**Table of volumes per atom for crystals that contain oxygen**

Here we give the volumes per atom of 15 crystals that contain oxygen. The values come from PBE calculations in the unnamed code. Unlike the other columns, the mean atomic mass follows directly from the formula.

```
crystal            mean atomic mass (u)  volume per atom (Å³)
HfO2 (I4/mcm)                      70.2                  11.0
Al2O (P4_2/mmc)                    23.3                  18.0
ZrO2 (Pbcm)                        41.1                  11.4
Zn3O (Cu3Au type)                  53.0                  13.4
ZnCd2O3 (P-3m1)                    56.4                  12.4
Zn4HO4 (P2/m)                      36.3                  11.5
Nb5O (P6/mmm)                      80.1                  16.9
HfO3 (P-6m2)                       56.6                  12.9
Ga3O2 (P4/mmm)                     48.2                  20.8
Mg4FeO3 (I4/mmm)                   25.1                  12.7
SnO2 (Imm2)                        50.2                  11.3
SnO2 (Pnnm)                        50.2                  12.6
K3TaO3 (P6_3/m)                    49.5                  24.6
Cd2BiO2 (P6/mmm)                   93.2                  23.8
CaO (WC type)                      28.0                  14.1
```

K3TaO3 has the largest volume per atom in the table, 24.6 Å³. HfO2 has the smallest, 11.0 Å³. In this table, the mean atomic mass and the volume per atom show no clear relation.